## Calculated electron affinity and band gap of films that contain chlorine

Each row gives the electron affinity and band gap of one of 7 films that contain chlorine, as calculated with LDA in VASP 6.6.1. Relaxation of the structures was done first, with PBE.

```
crystal           crystal structure    film  electron affinity (eV)  band gap (eV)
BaClF(100)                   P4/nmm  11.1 Å                     1.5            4.9
Na4MgTe2Cl2(100)             I4/mmm   5.9 Å                     3.1            1.9
NaAgBrCl(11-20)                 R3m   8.3 Å                     3.7            2.2
BiSeCl(001)                    Pnma  15.6 Å                     4.8            1.5
CsKSnCl6(110)                 F-43m  14.9 Å                     4.9            2.5
AgCl(001)                 rock salt   8.4 Å                     5.0            0.9
K2PdCl6(111)                  Fm-3m  23.0 Å                     5.9            1.1
```

As a rule, a larger electron affinity goes with a smaller band gap, though not in every case. Compare CsKSnCl6(110) with Na4MgTe2Cl2(100): electron affinity 4.9 eV against 3.1 eV, band gap 2.5 eV against 1.9 eV. The electron affinity of CsKSnCl6(110) is larger, yet its band gap is larger. Band gap ranges from 0.9 eV for AgCl(001) to 4.9 eV for BaClF(100).